## Table of band gaps for crystals of space group Cm

Values of band gaps for 15 crystals of space group Cm. They were calculated in VASP with rSCAN. The calculations use structures relaxed beforehand with PBEsol. Mean atomic mass does not depend on the calculations. The formula fixes it.

```
crystal        mean atomic mass (u)  band gap (eV)
ScGaInN3                      45.25            2.0
GaInN2                        53.14            0.8
Na3LiS6                       26.83            1.5
Al3Ga3InAs7                   66.38            1.3
Al3Ga3InSb7                   89.80            0.9
Si2GeC                        35.20            0.0
WMo2Si5Ge                     65.42            0.0
Al3Ga3InN7                    35.93            2.3
Al3Ga3InP7                    44.41            1.8
AlIn3Sb2P2                    84.61            0.4
AlIn3As4                      83.89            0.6
Si2GeC3                       27.47            0.0
Co2Ni4PtIrSi8                 60.29            0.0
ZrHf2TiN4                     69.01            0.0
Al2Ga5InSb8                   93.22            0.3
```

The series Al3Ga3InN7 2.3 eV, Al3Ga3InP7 1.8 eV, Al3Ga3InAs7 1.3 eV, Al3Ga3InSb7 0.9 eV replaces one element by the next one down its group. The band gap decreases every time. There is no clear link between band gap and mean atomic mass here. Split the table by whether the crystals contain silicon. The 4 that do have a mean band gap of 0.0 eV. The others average 1.1 eV.